We calculate the ionisation energy, band gap and electron affinity of 7 sheets that contain antimony with r2SCAN in VASP, and the following table reports the results. The crystal structures used here come from an earlier relaxation with PBEsol.

```
crystal        ionisation energy (eV)  band gap (eV)  electron affinity (eV)
CdSnSb2S6                        5.79            1.1                    4.71
Sb2As2Te5S                       4.64            0.6                    4.08
BiSb3Te6                         5.18            1.0                    4.17
Sb4Te3S3                         4.98            0.1                    4.83
BiSb3Se6                         5.63            0.8                    4.80
SbP                              4.09            0.4                    3.69
Bi2Sb2Te2SeS3                    6.04            1.4                    4.69
```

Crystals with a higher ionisation energy mostly have a larger band gap as well. Sb4Te3S3 and Sb2As2Te5S depart from the trend. With an ionisation energy of 4.98 eV, Sb4Te3S3 exceeds Sb2As2Te5S (4.64 eV), yet the band gap of Sb4Te3S3, 0.1 eV, is smaller than that of Sb2As2Te5S, 0.6 eV. For the band gap, Bi2Sb2Te2SeS3 marks the upper end of the table at 1.4 eV, and Sb4Te3S3 marks the lower end at 0.1 eV. For the 3 crystals that contain bismuth, the band gap averages 1.1 eV. The remaining crystals average 0.6 eV.